Below are 8 crystals that contain sodium with their maximum zone-centre phonon frequency without LO shift, effective electron mass, minimum direct gap and effective hole mass. All values are calculated: PBEsol, run in VASP 6.6.1.

```
crystal     structure  max. phonon at Γ, no LO shift (cm⁻¹)  electron mass (mₑ)  minimum direct gap (eV)  hole mass (mₑ)
BaNaP           P-62m                                   208               0.314                      0.8           0.312
Cs2NaBiF6      P4/mmm                                   423               0.524                      3.2           0.549
BaNa2SiTe4      I-42m                                   344               0.365                      1.0           0.683
NaMgHI2          P2/m                                  1236               0.477                      3.1           0.716
NaLaTe2          R-3m                                   154               0.464                      2.1           0.789
NaIrS2          P-3m1                                   344               0.369                      1.2           0.883
NaLaHf2O6       I-42m                                   826               1.259                      4.1           1.143
Na3ClO          Pm-3m                                   409               0.347                      2.1           1.611
```

Where the minimum direct gap is larger, the effective electron mass is mostly larger as well. Na3ClO and NaIrS2 go against this. Na3ClO has the larger minimum direct gap (2.1 eV against 1.2 eV), yet its effective electron mass is smaller: 0.347 mₑ against 0.369 mₑ. NaLaHf2O6 has the largest effective electron mass in the table, 1.259 mₑ. BaNaP has the smallest, 0.314 mₑ.